Each of the 14 crystals of space group Cmmm in this table has its formation energy and maximum zone-centre phonon frequency without LO shift from an LDA calculation run in GPAW 26.7.0.

| crystal | formation energy (eV/atom) | max. phonon at Γ, no LO shift (cm⁻¹) |
|---|---|---|
| HfGeO4 | -2.86 | 828.3 |
| MgZnF4 | -3.13 | 534.6 |
| ZrSi | -0.65 | 334.7 |
| NbW | -0.06 | 237.7 |
| ZrGeO4 | -2.84 | 806.7 |
| TaSi | -0.29 | 400.1 |
| GePbO4 | -1.51 | 743.6 |
| ZnAg3 | -0.03 | 213.9 |
| HfSi | -0.54 | 321.5 |
| TiSi | -0.62 | 371.5 |
| TiSiO4 | -3.17 | 870.2 |
| TiMo | -0.11 | 240.2 |
| SiGeO4 | -2.53 | 901.5 |
| WMo | -0.01 | 253.3 |

A higher formation energy generally goes with a lower maximum zone-centre phonon frequency without LO shift here, although individual crystals may not follow it. SiGeO4 and MgZnF4 do not fit the pattern. The formation energy of SiGeO4, -2.53 eV/atom, is higher than that of MgZnF4, -3.13 eV/atom, but its maximum zone-centre phonon frequency without LO shift is higher: 901.5 cm⁻¹ versus 534.6 cm⁻¹. Splitting the table helps: the 5 entries that contain oxygen average 830.1 cm⁻¹ in maximum zone-centre phonon frequency without LO shift, the remaining ones 323.1 cm⁻¹.